# Films with (100) faces: work function and density of states near the Fermi level

The table lists the work function and density of states near the Fermi level of 9 films with (100) faces. All values were calculated with PBEsol+D3(BJ) in GPAW 26.7.0. The atomic positions and cell shapes were taken from a prior PBEsol relaxation.

```
crystal        crystal structure                     film  work function (eV)  DOS within 0.2 eV of the Fermi level (states/eV per atom)
InSb(100)                  I-4m2                   11.6 Å                 4.4                                                       0.40
Si3GeC2(100)               I-4m2                    9.8 Å                 4.5                                                       0.13
BaAl4(100)                I4/mmm                    6.8 Å                 3.7                                                       0.63
RbO2(100)                      –  10 Å, Rb at the surface                 3.8                                                       1.96
Cu3Sn(100)                  Pmmn                    6.4 Å                 4.7                                                       0.36
LiLaBi2(100)              P4/nmm                    9.1 Å                 3.8                                                       0.44
InAgSe2(100)              P4/nmm                    5.9 Å                 4.8                                                       0.59
CuAu3Sn4(100)               C2/m                   16.1 Å                 4.2                                                       0.43
MgGaN(100)                P4/nmm                    6.3 Å                 3.7                                                       0.18
```

Knowing the density of states near the Fermi level of a crystal in this table does not help predict its work function.